We consider here 9 crystals that contain silicon, whose minimum optical phonon frequency, maximum zone-centre phonon frequency without LO shift and Fermi velocity were computed with PBE in SIESTA and are listed in the table that follows.

```
crystal     structure  min. optical phonon at Γ (cm⁻¹)  max. phonon at Γ, no LO shift (cm⁻¹)  mean Fermi velocity (×10⁵ m/s)
MnAuSi   half-Heusler                           190.31                                 225.5                            9.28
PdPtSi   half-Heusler                           170.61                                 312.3                            6.49
MgSiAs2          R-3m                           120.45                                 260.7                            6.36
NiSiAs   half-Heusler                           188.25                                 214.5                            6.29
NiPdSi2          P4mm                           141.77                                 373.9                            6.13
NiIrSi2          P4mm                           128.88                                 394.2                            4.30
FeSiAs   half-Heusler                           171.32                                 258.3                            3.42
HgRu2Si        P4/mmm                            96.91                                 322.9                            3.06
PdMoSi   half-Heusler                           197.78                                 250.0                            1.92
```

The maximum zone-centre phonon frequency without LO shift does not appear to follow the Fermi velocity in any consistent way here. Of the crystals in the table, MnAuSi has the highest Fermi velocity, at 9.28 ×10⁵ m/s, and PdMoSi the lowest, at 1.92 ×10⁵ m/s.